# Table of electron affinity, minimum direct gap and ionisation energy for films with (001) faces

Below are 15 films with (001) faces with their electron affinity, minimum direct gap and ionisation energy. The values come from HSE06 calculations in VASP. The geometries used here come from relaxations with LDA.

```
crystal        crystal structure                     film  electron affinity (eV)  minimum direct gap (eV)  ionisation energy (eV)
RbKF2(001)                     –   11 Å, K at the surface                    0.84                    6.814                     7.6
RbF(001)                       –  11 Å, Rb at the surface                    0.81                    6.472                     7.2
SiO2(001)               P4_12_12                    5.2 Å                    3.94                    5.087                     9.0
MgO(001)                       –    8 Å, O at the surface                    1.34                    4.960                     6.3
RbAgF2(001)                    –  11 Å, Ag at the surface                    3.98                    4.510                     7.7
BaSrSnO4(001)                  –  13 Å, Sr at the surface                    1.39                    4.235                     5.6
BaSnPbO4(001)                  –  13 Å, Pb at the surface                    2.38                    3.992                     5.9
Ba2SnO4(001)                   –  13 Å, Ba at the surface                    1.07                    3.780                     4.8
TiO2(001)               I4_1/amd                   14.2 Å                    4.26                    3.194                     7.1
CdS(001)               rock salt                   16.2 Å                    4.40                    2.482                     5.6
AgTcO4(001)               I4_1/a                   11.1 Å                    5.63                    2.315                     7.8
Sc2AlN3(001)                Cmcm                    8.7 Å                    2.33                    1.804                     4.1
PbS(001)               rock salt                   11.7 Å                    2.95                    1.647                     4.6
Cd2Pb3S5(001)                  –  15 Å, Cd at the surface                    4.80                    1.214                     5.0
Sn2Pb3S5(001)                  –  15 Å, Sn at the surface                    3.72                    0.947                     4.7
```

The largest minimum direct gap belongs to RbKF2(001) (6.814 eV) and the smallest to Sn2Pb3S5(001) (0.947 eV). Crystals with a larger minimum direct gap mostly have a higher ionisation energy as well. The tendency does not hold for MgO(001) and AgTcO4(001). Although MgO(001) has the larger minimum direct gap of the two (4.960 eV, 2.315 eV), its ionisation energy of 6.3 eV is lower than the 7.8 eV of AgTcO4(001). Crystals that contain fluorine (3 of them) have an average minimum direct gap of 5.932 eV, and the others one of 2.971 eV.